Each row of the table is one of 9 lead-doped crystals. The columns give the distance to the site's neighbours, change in volume per atom, substitution energy and density of states near the Fermi level. These are results of PBEsol calculations in VASP.

| crystal | crystal structure | defect | mean distance to neighbours (Å) | change in volume (%) | substitution energy (eV) | DOS within 0.4 eV of the Fermi level (states/eV per atom) |
|---|---|---|---|---|---|---|
| Zr3CN2 | P-3m1 | Pb-doped, cell of 24 atoms | 2.459 | 3.46 | 6.747 | 0.2 |
| ScTaC2 | R-3m | Pb-doped, cell of 28 atoms | 2.372 | 2.84 | 8.169 | 0.2 |
| Al5Co2 | P6_3/mmc | Pb-doped, cell of 28 atoms | 2.696 | 3.65 | 3.302 | 0.3 |
| Al3Ag | Cmmm | Pb-doped, cell of 32 atoms | 2.988 | 2.77 | 1.159 | 0.4 |
| HfTi2TaSi8 | Pm | Pb-doped, cell of 24 atoms | 2.881 | 6.33 | 5.752 | 0.4 |
| Al5Cu | P-3m1 | Pb-doped, cell of 24 atoms | 2.891 | 4.38 | 1.574 | 0.4 |
| GaW3 | Pm-3n | Pb-doped, cell of 32 atoms | 2.855 | 1.60 | 2.977 | 0.4 |
| Ti2Nb2CN3 | I4/mmm | Pb-doped, cell of 32 atoms | 2.274 | 3.10 | 7.622 | 0.4 |
| Ti3Co3SiGe2 | P-6 | Pb-doped, cell of 27 atoms | 2.665 | 3.18 | 2.302 | 0.7 |

The distance to the site's neighbours and the substitution energy tend to move in opposite directions. There may be exceptions. An exception is Pb-doped HfTi2TaSi8. Its distance to the site's neighbours of 2.881 Å is larger than the 2.665 Å of Pb-doped Ti3Co3SiGe2. Its substitution energy of 5.752 eV is higher than the 2.302 eV of Pb-doped Ti3Co3SiGe2. Pb-doped Al3Ag has the largest distance to the site's neighbours, with 2.988 Å. Pb-doped Ti2Nb2CN3 has the smallest, with 2.274 Å. Pb-doped HfTi2TaSi8 (2.881 Å) and Pb-doped Al5Cu (2.891 Å) are close in distance to the site's neighbours. In substitution energy they are far apart, at 5.752 eV and 1.574 eV. All defects here carry no charge. The atoms that are added or removed are exchanged with the pure elements.